This table contains 10 films with (010) faces. Their mean nearest-neighbour distance and minimum direct gap were not taken from experiment but calculated with PBEsol in GPAW 26.7.0.

```
crystal          crystal structure                    film  mean nearest-neighbour distance (Å)  minimum direct gap (eV)
HfO2(010)                   P2_1/c                   5.2 Å                               1.9773                      2.0
Ga2S3(010)                      Cc                   9.6 Å                               2.2482                      1.9
Ga4Se5S(010)                     –  12 Å, S at the surface                               2.3456                      1.4
Al3As2P(010)                  Imm2                  17.9 Å                               2.3978                      1.4
Zn5Te4Se(010)                   Cm                   8.5 Å                               2.5126                      1.8
Sr3P4(010)                    Fdd2                   4.3 Å                               2.5704                      1.4
Cd3Te2Se(010)                 Imm2                  13.5 Å                               2.6735                      1.1
CdHg2Te3(010)                 Imm2                   6.9 Å                               2.7696                      1.1
SnPb2TeSe2(010)               Imm2                  12.4 Å                               2.8814                      0.6
Sn3Te2Se(010)                 C2/m                  13.1 Å                               2.8851                      0.4
```

Of all entries, HfO2(010) has the largest minimum direct gap, at 2.0 eV, and Sn3Te2Se(010) the smallest, at 0.4 eV. In general, a larger mean nearest-neighbour distance goes with a smaller minimum direct gap in this table, although the relation does not hold for every pair. One deviation is found for Zn5Te4Se(010) and Ga4Se5S(010). The mean nearest-neighbour distance is 2.5126 Å for Zn5Te4Se(010) and 2.3456 Å for Ga4Se5S(010), while the minimum direct gap is 1.8 eV and 1.4 eV, so the minimum direct gap of Zn5Te4Se(010) is larger despite its larger mean nearest-neighbour distance. When the table is divided into the 5 crystals that contain tellurium and the rest, mean values of the minimum direct gap of 1.0 eV and 1.6 eV are found.